This table holds calculated density and bulk modulus for 9 crystals of three elements. The method is PET-OMAD-S, the program UPET 0.3.1.

| crystal | density (g/cm³) | bulk modulus (GPa) |
|---|---|---|
| Zr4ZnAg (Cmmm) | 7.398 | 96.6 |
| ZrHf4N5 (R-3m) | 12.691 | 258.9 |
| GaBAs2 (P3m1) | 5.344 | 89.0 |
| Ti3Mo3C5 (Cm) | 6.854 | 222.0 |
| Al3SbAs2 (Imm2) | 3.932 | 60.6 |
| TiVSi4 (Amm2) | 4.382 | 144.7 |
| Na4Br3F (Pm-3m) | 3.081 | 25.2 |
| CaAl2Te4 (P-42m) | 4.014 | 24.7 |
| HfTiN2 (C2/m) | 10.139 | 264.2 |

The density is highest for ZrHf4N5 and lowest for Na4Br3F, at 12.691 g/cm³ and 3.081 g/cm³. As a rule, where the bulk modulus is higher, the density is higher too. One exception is Ti3Mo3C5. Its bulk modulus is higher than that of Zr4ZnAg, 222.0 GPa against 96.6 GPa, but its density is lower, 6.854 g/cm³ against 7.398 g/cm³.